Maximum shift of a host atom and outward shift of the neighbours across a set of point defects in crystals that contain aluminium

We start from 9 point defects in crystals that contain aluminium. For each of them the table gives the maximum shift of a host atom and outward shift of the neighbours, calculated at the LDA level with VASP 6.6.1.

| crystal | crystal structure | defect | max. shift of a host atom (Å) | mean outward shift of neighbours (Å) |
|---|---|---|---|---|
| Al3Rh2Ir | Cmmm | Rh-on-Al antisite (next to 2 Ir and 6 Rh), cell of 24 atoms | 0.068 | 0.06 |
| Al5W | P6_322 | W vacancy, cell of 47 atoms | 0.063 | 0.00 |
| Al5GaSb6 | P3m1 | Al-on-Sb antisite (site 1 of 6), cell of 48 atoms | 0.075 | -0.05 |
| Al3CoAu | P3m1 | Al vacancy (11-fold site), cell of 29 atoms | 0.398 | -0.09 |
| MnAlFe2 | Heusler | Al vacancy, cell of 31 atoms | 0.110 | -0.09 |
| GaAlSb2 | P3m1 | Ga-on-Sb antisite (site 6 of 6), cell of 36 atoms | 0.177 | -0.17 |
| Mg17Al6Tl6 | C2 | Mg vacancy (site 7 of 9), cell of 28 atoms | 2.507 | -0.19 |
| GaAlP2 | P3m1 | Ga vacancy (site 2 of 3), cell of 35 atoms | 0.244 | -0.22 |
| AlGa3Sb4 | Pmm2 | Ga vacancy (site 2 of 2), cell of 31 atoms | 0.378 | -0.37 |

The outward shift of the neighbours ranges from -0.37 Å for the Ga vacancy in AlGa3Sb4 to 0.06 Å for the Rh-on-Al antisite in Al3Rh2Ir. Compare the maximum shift of a host atom with the outward shift of the neighbours: where the first is larger, the second is usually smaller. The Al vacancy in Al3CoAu and the Ga vacancy in GaAlP2 go against this. The maximum shift of a host atom is larger for the Al vacancy in Al3CoAu (0.398 Å) than for the Ga vacancy in GaAlP2 (0.244 Å), whereas the outward shift of the neighbours of the Al vacancy in Al3CoAu, -0.09 Å, is larger than that of the Ga vacancy in GaAlP2, -0.22 Å. The Mg vacancy in Mg17Al6Tl6 and the Ga vacancy in AlGa3Sb4 likewise do not follow the pattern, because the Mg vacancy in Mg17Al6Tl6 combines the larger maximum shift of a host atom (2.507 Å versus 0.378 Å) with an outward shift of the neighbours that is larger (-0.19 Å versus -0.37 Å).